This log entry collects the effective electron mass and band gap of 11 crystals that contain tin, calculated at the LDA level in SIESTA 5.4.2. Relaxation of the structures was done separately, with rVV10, ahead of these runs. The mean atomic mass is not a calculated result but follows directly from the formula.

\begin{tabular}{lrrrr}
\hline
crystal & structure & electron mass (mₑ) & mean atomic mass (u) & band gap (eV) \\
\hline
SnPbBr4 & P4/nmm & 0.3 & 108 & 1.00 \\
BaSnBr4 & P4/nmm & 0.6 & 96 & 2.37 \\
SrSnBr4 & P4/nmm & 0.5 & 88 & 2.28 \\
Sn2SeS & Amm2 & 0.2 & 87 & 0.40 \\
GeSnBr4 & P4/nmm & 0.3 & 85 & 1.31 \\
CdSn5S6 & Pm & 0.3 & 75 & 0.55 \\
SnO & Cmce & 0.3 & 67 & 1.27 \\
CdSn5O6 & Pm & 0.5 & 67 & 0.87 \\
GeSnSb4S8 & R-3m & 0.2 & 67 & 0.36 \\
NbSn2BiO6 & Pmm2 & 0.6 & 64 & 1.50 \\
ZnGeSn2O4 & P4/nmm & 0.4 & 55 & 0.68 \\
\hline
\end{tabular}

Crystals with a larger band gap tend to have a larger effective electron mass as well, though not in every case. Not every pair follows the tendency. The band gap of GeSnBr4 is larger than that of CdSn5O6 (1.31 eV versus 0.87 eV), while its effective electron mass of 0.3 mₑ is smaller than the 0.5 mₑ of CdSn5O6. Also off the trend are SnO and ZnGeSn2O4. The band gap of SnO is larger (1.27 eV against 0.68 eV), while its effective electron mass is smaller than that of ZnGeSn2O4 (0.3 mₑ against 0.4 mₑ). Mean band gap: 0.44 eV for the 3 crystals that contain sulfur, 1.41 eV for all others. The largest band gap in the table belongs to BaSnBr4 (2.37 eV), the smallest band gap to GeSnSb4S8 (0.36 eV).